The table below collects the density and volume per atom for 19 crystals that contain oxygen, computed with PET-OMat-S in UPET 0.3.1. Unlike the other columns, the mean atomic mass follows from the formula alone.

| crystal | structure | mean atomic mass (u) | density (g/cm³) | volume per atom (Å³) |
|---|---|---|---|---|
| TaSO | Pmn2_1 | 76 | 8.0 | 15.76 |
| K3AuO | Pm-3m | 66 | 3.6 | 30.09 |
| ScNbPb2O6 | P4/mmm | 65 | 7.7 | 13.89 |
| TiBiO3 | cubic perovskite | 61 | 8.1 | 12.47 |
| LaMgTlMoO6 | F-43m | 56 | 7.2 | 12.91 |
| KScHf2O6 | Pmm2 | 54 | 6.4 | 14.02 |
| Ag2O3 | Pn-3m | 53 | 6.7 | 13.14 |
| TaNbO5 | Pmm2 | 51 | 5.8 | 14.40 |
| Ba2NbAlO6 | Pmm2 | 49 | 6.1 | 13.33 |
| HfTiO4 | P2_12_12 | 48 | 7.0 | 11.45 |
| Zn4CdO5 | Cm | 45 | 5.7 | 13.20 |
| LaYNb2O8 | P2 | 45 | 5.6 | 13.38 |
| NbCrO4 | I4_1md | 35 | 5.1 | 11.43 |
| Mg3Zn2CdO6 | Cm | 34 | 4.4 | 13.00 |
| MgCdSiGeO6 | R3 | 33 | 5.7 | 9.77 |
| Si2GeSnO8 | Pmmm | 31 | 5.4 | 9.66 |
| V2MoO8 | Cmm2 | 30 | 3.5 | 13.93 |
| Li4VSbO6 | C2 | 25 | 4.2 | 9.68 |
| Li4Co3NiO8 | R-3m | 24 | 4.9 | 8.29 |

There's a trend here: go to a higher mean atomic mass and the volume per atom tends to be larger too. Take TiBiO3 and V2MoO8, though. The mean atomic mass of TiBiO3 is higher, 61 u to 30 u, but its volume per atom, at 12.47 Å³, is smaller than the 13.93 Å³ of V2MoO8. A further pair goes against the trend. Comparing LaMgTlMoO6 with LaYNb2O8, the mean atomic mass is 56 u against 45 u, so LaMgTlMoO6 has the higher mean atomic mass, while its volume per atom comes out smaller: 12.91 Å³ against 13.38 Å³. A pair worth pointing out is K3AuO and ScNbPb2O6, whose mean atomic mass is nearly equal at 66 u and 65 u while their volume per atom clearly isn't, at 30.09 Å³ and 13.89 Å³. Of all the crystals here, K3AuO gives the largest volume per atom, 30.09 Å³, and Li4Co3NiO8 the smallest volume per atom, 8.29 Å³. Whether all of these crystals can be made is not something these calculations show, and some are known only on paper.